## Table of net spin moment per atom, density, formation energy and volume per atom for crystals that contain nickel

For 11 crystals that contain nickel I calculated the net spin moment per atom, density, formation energy and volume per atom with PBEsol, using VASP. The results are in the table below.

| crystal | structure | net moment per atom (μB) | density (g/cm³) | formation energy (eV/atom) | volume per atom (Å³) |
|---|---|---|---|---|---|
| MnCrNi2As2 | Pm | 0.77 | 8.072 | -0.17 | 12.8 |
| GdNi2Si3 | P6/mmm | 1.13 | 7.101 | -0.72 | 14.0 |
| Mn2FeCoNi10Pd2 | I4/mmm | 1.16 | 9.404 | -0.05 | 11.3 |
| Co5NiRu2 | P4/mmm | 0.78 | 10.416 | 0.12 | 11.1 |
| MgCo3Ni3Sn6 | Cmm2 | 0.08 | 8.829 | -0.20 | 15.8 |
| RbTlNiF4 | I4mm | 0.29 | 6.231 | -2.00 | 16.2 |
| FeNiB2 | P2_1/c | 0.05 | 7.343 | -0.41 | 7.7 |
| Al3FeNi4 | Cmmm | 0.37 | 6.691 | -0.50 | 11.5 |
| Na2MnNiO4 | I-4m2 | 0.41 | 4.742 | -1.36 | 9.8 |
| Mn2FeCoNi12 | I4/mmm | 1.14 | 9.025 | -0.06 | 10.7 |
| Co2Ni | Cm | 1.29 | 9.447 | 0.00 | 10.3 |

Of all entries, Co5NiRu2 has the highest density, at 10.416 g/cm³, and Na2MnNiO4 has the lowest, at 4.742 g/cm³. Where the density is higher, the formation energy is usually higher too. One case against the trend: for GdNi2Si3 the density is 7.101 g/cm³ and the formation energy is -0.72 eV/atom, for Al3FeNi4 the density is 6.691 g/cm³ and the formation energy is -0.50 eV/atom. The higher density here comes with the lower formation energy. The 5 crystals that contain cobalt have a mean density of 9.424 g/cm³. The others average 6.697 g/cm³.